### Calculated effective electron mass and volume per atom of crystals of three elements

Here we collect the effective electron mass and volume per atom of 12 crystals of three elements. The values come from calculations with GFN1-xTB, run in tblite. The column for mean atomic mass does not come from the calculations. It is taken from the formula.

\begin{tabular}{lrrr}
\hline
crystal & mean atomic mass (u) & electron mass (mₑ) & volume per atom (Å³) \\
\hline
HfSi7C8 (P3m1) & 29.45 & 4.965 & 11.89 \\
TiSi6C7 (R3m) & 21.46 & 1.673 & 11.27 \\
TiSi5C6 (P3m1) & 21.70 & 1.421 & 11.28 \\
B4P3N (P6\_3mc) & 18.77 & 0.972 & 10.30 \\
B4P3N (Cm) & 18.77 & 0.631 & 10.43 \\
Si2PbN4 (P2\_1/m) & 45.63 & 0.615 & 13.73 \\
Si5SnC6 (P31m) & 27.60 & 0.606 & 11.57 \\
B4SbP3 (I-42m) & 32.24 & 0.590 & 12.97 \\
Si3PbC4 (Cm) & 42.44 & 0.590 & 12.54 \\
NaAg4Br5 (C2/m) & 85.40 & 0.520 & 24.70 \\
CuAgBr2 (P3m1) & 82.81 & 0.514 & 27.71 \\
Si4SnC7 (P-6) & 26.26 & 0.252 & 13.33 \\
\hline
\end{tabular}

The effective electron mass ranges from 0.252 mₑ for Si4SnC7 to 4.965 mₑ for HfSi7C8. Crystals with a larger volume per atom mostly have a smaller effective electron mass. An exception is HfSi7C8. Its volume per atom of 11.89 Å³ is larger than the 10.43 Å³ of B4P3N (Cm). Its effective electron mass of 4.965 mₑ is larger than the 0.631 mₑ of B4P3N (Cm).